We consider 12 aluminium vacancies. Their defect formation energy and maximum shift of a host atom were computed in GPAW at the PBE level and are listed below.

\begin{tabular}{lrrrr}
\hline
crystal & crystal structure & defect & defect formation energy (eV) & max. shift of a host atom (Å) \\
\hline
Al & fcc & Al vacancy, cell of 26 atoms & 0.61 & 0.04 \\
ZnAl & R-3m & Al vacancy, cell of 49 atoms & 0.63 & 0.09 \\
MgAl2 & Cmmm & Al vacancy (site 3 of 3), cell of 35 atoms & 0.72 & 0.31 \\
AlGa2Bi3 & P3m1 & Al vacancy, cell of 23 atoms & 1.15 & 0.43 \\
AlB2P3 & P3m1 & Al vacancy, cell of 23 atoms & 1.58 & 0.37 \\
Al2BAs3 & P3m1 & Al vacancy (site 2 of 2), cell of 23 atoms & 2.97 & 0.29 \\
V3Al & Pm-3n & Al vacancy, cell of 31 atoms & 3.02 & 0.03 \\
Li2AlGaTe4 & I-4 & Al vacancy, cell of 31 atoms & 3.12 & 2.74 \\
TiNb3Al2C2 & P3m1 & Al vacancy (next to 6 Al and 6 Nb), cell of 31 atoms & 3.24 & 0.08 \\
GaAlAs2 & P-4m2 & Al vacancy, cell of 31 atoms & 3.85 & 0.16 \\
Al2AsP & P-4m2 & Al vacancy, cell of 31 atoms & 4.51 & 0.20 \\
Al8As5P3 & Cm & Al vacancy (site 5 of 8), cell of 31 atoms & 4.54 & 0.21 \\
\hline
\end{tabular}

The defect formation energy spans a range from 0.61 eV for the Al vacancy in Al to 4.54 eV for the Al vacancy in Al8As5P3. In this table, the defect formation energy and the maximum shift of a host atom show no clear relation. The defect energies are for neutral defects. Atoms are taken to be exchanged with the pure elements.